Minimum optical phonon frequency and mean nearest-neighbour distance for a set of crystals of space group Cc

The following table summarises the minimum optical phonon frequency and mean nearest-neighbour distance of 6 crystals of space group Cc, each calculated with LDA as implemented in the unnamed code.

```
crystal,min. optical phonon at Γ (cm⁻¹),mean nearest-neighbour distance (Å)
CaSeS,68,2.4765
Ga2InP3,66,2.3606
AlGa2P3,82,2.3388
BaSeS,57,2.5595
SrSeS,68,2.5210
Ga2BP3,100,2.0845
```

Of all entries, BaSeS shows the largest mean nearest-neighbour distance, at 2.5595 Å, while Ga2BP3 shows the smallest mean nearest-neighbour distance, at 2.0845 Å. In most cases, a higher minimum optical phonon frequency goes together with a smaller mean nearest-neighbour distance.

SrSeS is an exception to this trend: its minimum optical phonon frequency is higher than that of Ga2InP3 (68 cm⁻¹ against 66 cm⁻¹), yet its mean nearest-neighbour distance is larger (2.5210 Å against 2.3606 Å). The mean nearest-neighbour distance increases at each step of the series CaSeS 2.4765 Å, SrSeS 2.5210 Å, BaSeS 2.5595 Å, in which one element moves down its group while the rest stays the same.